Here are calculated density, mean nearest-neighbour distance and formation energy for 7 crystals of two elements. The calculations were done with SevenNet-l3i5 in SevenNet. Mean atomic masses are not from the calculations but from the formulas.

| crystal | structure | density (g/cm³) | mean nearest-neighbour distance (Å) | formation energy (eV/atom) | mean atomic mass (u) |
|---|---|---|---|---|---|
| InAu2 | P6_3/mmc | 14.31 | 2.833 | -0.125 | 169.6 |
| CoPt2 | I4/mmm | 17.89 | 2.606 | -0.116 | 149.7 |
| TiPt | Pmma | 12.84 | 2.753 | -0.963 | 121.5 |
| In4Ag | I4/mmm | 7.45 | 3.133 | -0.006 | 113.4 |
| In3Co | P4_2/mnm | 7.86 | 2.627 | -0.033 | 100.8 |
| Sr2Si | antifluorite | 2.97 | 3.330 | -0.331 | 67.8 |
| SeO3 | R-3c | 5.38 | 1.851 | -0.139 | 31.7 |

Density ranges from 2.97 g/cm³ for Sr2Si up to 17.89 g/cm³ for CoPt2. On the whole, density rises with mean atomic mass in this table, with some exceptions. One exception is InAu2: its mean atomic mass is higher than that of CoPt2 (169.6 u against 149.7 u), yet its density is lower (14.31 g/cm³ against 17.89 g/cm³). InAu2 has the heavier atoms and still the lower density. Density is the mean atomic mass over the volume per atom, and each atom of InAu2 takes up more room, 19.7 Å³ compared with 13.9 Å³ for CoPt2.